Table of computed effective electron mass and effective hole mass for crystals that contain indium

This table gives calculated values of the effective electron mass and effective hole mass for 12 crystals that contain indium. The calculations used r2SCAN and were carried out in GPAW. The crystal structures used in these calculations had previously been relaxed with PBE+D3(BJ). The mean atomic mass requires no calculation of the crystal, since it is fixed by the chemical formula.

<table>
<tr><th>crystal</th><th>structure</th><th>mean atomic mass (u)</th><th>electron mass (mₑ)</th><th>hole mass (mₑ)</th></tr>
<tr><td>LiInBr4</td><td>Cmmm</td><td>73.56</td><td>0.33</td><td>1.19</td></tr>
<tr><td>Ga3InS4</td><td>P3m1</td><td>56.53</td><td>0.55</td><td>0.41</td></tr>
<tr><td>GaInS2</td><td>P-6m2</td><td>62.17</td><td>0.19</td><td>0.41</td></tr>
<tr><td>GaInS2</td><td>P6_3mc</td><td>62.17</td><td>0.19</td><td>0.36</td></tr>
<tr><td>Ga2In2Se3S</td><td>P3m1</td><td>79.76</td><td>0.13</td><td>0.26</td></tr>
<tr><td>Ga3InSe4</td><td>P3m1</td><td>79.98</td><td>0.13</td><td>0.26</td></tr>
<tr><td>In2SeS</td><td>P-6m2</td><td>85.17</td><td>0.14</td><td>0.24</td></tr>
<tr><td>Ga4In4Se7S</td><td>P3m1</td><td>82.69</td><td>0.12</td><td>0.24</td></tr>
<tr><td>GaInSe2</td><td>Cm</td><td>85.62</td><td>0.12</td><td>0.21</td></tr>
<tr><td>GaInSe2</td><td>R3m</td><td>85.62</td><td>0.11</td><td>0.20</td></tr>
<tr><td>InTe</td><td>R3m</td><td>121.21</td><td>0.24</td><td>0.15</td></tr>
<tr><td>GaInTeSe</td><td>P3m1</td><td>97.78</td><td>0.09</td><td>0.14</td></tr>
</table>

Among the crystals in the table, LiInBr4 has the largest effective hole mass, at 1.19 mₑ, and GaInTeSe has the smallest effective hole mass, at 0.14 mₑ. The table shows a tendency for the mean atomic mass to decrease as the effective hole mass increases, such that crystals with a larger effective hole mass mostly have a lower mean atomic mass. One deviation concerns LiInBr4 and Ga3InS4. The effective hole mass is larger for LiInBr4, at 1.19 mₑ against 0.41 mₑ, but the mean atomic mass of LiInBr4, 73.56 u, is higher than that of Ga3InS4, 56.53 u. Taken as a group, the 7 crystals that contain selenium reach a mean effective hole mass of 0.22 mₑ. The mean for the rest of the table is 0.50 mₑ.